## Crystals that contain molybdenum: calculated densities of states near the Fermi level

Listed below are 17 crystals that contain molybdenum together with their densities of states near the Fermi level. These values were obtained from PBEsol calculations in the unnamed code. The mean atomic mass listed in the table is obtained from the formula and not from the calculations. The calculations say nothing about whether these crystals can be made, and some of them have so far existed only on paper.

```
crystal	mean atomic mass (u)	DOS within 0.2 eV of the Fermi level (states/eV per atom)
WMoC2 (P-3m1)	76	0.330
WMo4C5 (Amm2)	63	0.204
Ir3Mo (P-6m2)	168	0.843
AlMo2Si2N5 (R3m)	35	0.208
Mo2Si3Ge (P4mm)	58	0.101
Mo2C (Pnnm)	68	0.560
VMoC2 (R-3m)	43	0.555
AgIrWMo (Pmm2)	145	0.684
Ti2TaMo3 (P4/mmm)	94	1.486
TaVMoC2 (R3m)	70	0.622
NbMoAs2 (P-3m1)	85	0.452
TiAlWMo (P4mm)	89	0.573
HfMoN2 (Pnnm)	76	0.416
AlMoC2 (P-6m2)	37	0.234
Sr2WMoO6 (Fm-3m)	55	0.334
GaMo2C (R3m)	68	0.520
WMoN (Imma)	98	0.500
```

The density of states near the Fermi level ranges from 0.101 states/eV per atom for Mo2Si3Ge to 1.486 states/eV per atom for Ti2TaMo3. The data indicate that density of states near the Fermi level and mean atomic mass tend to increase together. A higher density of states near the Fermi level is mostly accompanied by a higher mean atomic mass. This does not hold for VMoC2 and WMoC2. The density of states near the Fermi level is 0.555 states/eV per atom for VMoC2 and 0.330 states/eV per atom for WMoC2, whereas the mean atomic mass is 43 u for VMoC2 and 76 u for WMoC2, so that the mean atomic mass of VMoC2 is lower. Another case of this kind is found in TaVMoC2 and WMoN. The density of states near the Fermi level of TaVMoC2, 0.622 states/eV per atom, is higher than that of WMoN, 0.500 states/eV per atom. Nevertheless, the mean atomic mass of TaVMoC2 (70 u) is lower than that of WMoN (98 u).